The table lists band gap, ionisation energy and electron affinity for 9 sheets that contain sulfur. All values were calculated with r2SCAN in GPAW. Before these calculations, all structures had been relaxed with PBE+D3(BJ).

| crystal | form | band gap (eV) | ionisation energy (eV) | electron affinity (eV) |
|---|---|---|---|---|
| SnS2 | 2 layers | 1.847 | 7.062 | 5.215 |
| ZrS2 | 3 layers | 1.294 | 6.700 | 5.407 |
| InS | turned 180°, S over a hollow | 1.734 | 6.343 | 4.609 |
| NbS2Cl2 | 2 layers | 1.740 | 5.784 | 4.043 |
| As2S3 | 2 layers | 2.224 | 5.768 | 3.544 |
| PtS2 | 3 layers | 0.667 | 5.617 | 4.950 |
| HfTeS | parallel, S over a hollow | 0.220 | 5.447 | 5.227 |
| WS2 | 4 layers | 1.146 | 5.261 | 4.098 |
| WTeS | 2 layers | 0.551 | 3.655 | 3.103 |

A higher ionisation energy mostly goes with a larger band gap in this table. An example that breaks the trend is ZrS2, whose ionisation energy of 6.700 eV is higher than the 5.768 eV of As2S3, but whose band gap of 1.294 eV is smaller than the 2.224 eV of As2S3.